Using SevenNet 0.13.0 with SevenNet-l3i5, we computed the substitution energy, distance to the site's neighbours and change in volume per atom of 6 point defects in crystals that contain thallium. The table summarizes the results.

| crystal | crystal structure | defect | substitution energy (eV) | mean distance to neighbours (Å) | change in volume (%) |
|---|---|---|---|---|---|
| Mn2GaTlCo4 | R-3m | Fe-doped, cell of 32 atoms | 0.21 | 2.727 | 0.17 |
| BaMg2Tl | Heusler | Sn-doped, cell of 32 atoms | −0.42 | 3.389 | −0.57 |
| Tl3SbS3 | R3m | P-doped, cell of 28 atoms | 1.27 | 2.511 | −0.97 |
| AlTlF4 | I4/mcm | Ge-doped, cell of 24 atoms | 5.90 | 1.944 | 4.62 |
| ZnGaTlO4 | R3m | N-doped, cell of 28 atoms | 3.71 | 2.005 | 0.25 |
| Tl3AsO4 | P6_3 | Sn-doped, cell of 32 atoms | 1.27 | 1.982 | 5.29 |

Of all entries, Sn-doped BaMg2Tl has the largest distance to the site's neighbours, at 3.389 Å, and Ge-doped AlTlF4 the smallest, at 1.944 Å. Broadly, a higher substitution energy goes with a smaller distance to the site's neighbours in this set. Compare N-doped ZnGaTlO4 and Sn-doped Tl3AsO4: N-doped ZnGaTlO4 has the higher substitution energy, 3.71 eV against 1.27 eV, yet its distance to the site's neighbours of 2.005 Å is larger than the 1.982 Å found for Sn-doped Tl3AsO4.